The table below lists the elastic constant C11 and Debye temperature of 14 crystals that contain arsenic, all calculated with SevenNet-0+D3(BJ) in SevenNet 0.13.0.

```
crystal       structure  C11 (GPa)  elastic Debye temperature (K)
Al2AsP            P-4m2     134.21                         388.65
ScNbAs2           P-6m2     132.84                         281.51
Al3As2P           I-4m2     131.87                         376.37
AlGa4As4P           R3m     110.43                         290.91
Ca4SbAsO           I4mm      98.30                         288.54
ZnAl2SiAs4        I-42m      93.99                         297.90
In3As2P           I-4m2      88.89                         224.16
Al2BiAs           P-4m2      84.39                         202.92
AlHgAsSe            R3m      79.52                         195.26
AlGa2InSbAs3        R3m      79.30                         215.65
Sb2As2Te5Se         R3m      59.79                         134.52
SbAsTe2S            R3m      57.80                         115.25
In2BiAs           P-4m2      53.64                         124.11
InAsO4           P3_121      28.67                         179.23
```

On the whole, a higher Debye temperature goes with a higher elastic constant C11 in this table. A case that runs against it is ZnAl2SiAs4, whose Debye temperature of 297.90 K exceeds the 281.51 K of ScNbAs2, while its elastic constant C11 of 93.99 GPa is lower than the value for ScNbAs2, 132.84 GPa. Looking down the elastic constant C11 column, the largest value belongs to Al2AsP (134.21 GPa) and the smallest to InAsO4 (28.67 GPa).